### Log entry: volume per atom, minimum optical phonon frequency and density of crystals that contain lithium

The numbers in this table are calculated, not measured: volume per atom, minimum optical phonon frequency and density for 12 crystals that contain lithium, from RPBE runs in SIESTA. Mean atomic mass comes straight from the formula, not from the calculations.

```
crystal            volume per atom (Å³)  mean atomic mass (u)  min. optical phonon at Γ (cm⁻¹)  density (g/cm³)
LiHf2 (I4/mmm)                    21.54                121.31                            126.0             9.35
LiAu (NiAs type)                  19.10                101.95                             76.8             8.86
LiLa2Rh2 (P4/mbm)                 23.93                 98.12                             32.6             6.81
Li2PbSbN (P4/mmm)                 19.36                 71.37                             27.3             6.12
NaLiHg (P-6m2)                    23.51                 76.84                            -34.9             5.43
Li2AgSn (F-43m)                   18.75                 60.12                            117.1             5.32
Li2PdO2 (Immm)                    11.14                 30.46                            215.1             4.54
BaLiAs (P-6m2)                    28.83                 73.06                             68.4             4.21
CaLiZn2 (F-43m)                   18.96                 44.44                            141.6             3.89
Li3GaIn (R3m)                     18.13                 41.07                            104.2             3.76
Ba6NaLiN2 (P-6m2)                 41.52                 88.19                             21.2             3.53
Li5CuSO2 (P4/mmm)                 13.47                 18.03                            140.4             2.22
```

Li2PdO2 comes out with the highest minimum optical phonon frequency, 215.1 cm⁻¹. The lowest minimum optical phonon frequency belongs to NaLiHg, at -34.9 cm⁻¹. In most cases the crystal with the higher minimum optical phonon frequency has the smaller volume per atom. Not every pair follows it. For LiHf2 the minimum optical phonon frequency is 126.0 cm⁻¹ and for LiAu it is 76.8 cm⁻¹, but the volume per atom of LiHf2 (21.54 Å³) is larger than that of LiAu (19.10 Å³). In the phonon table below, any negative frequency is an imaginary frequency. Where one shows up, the structure isn't stable as it is.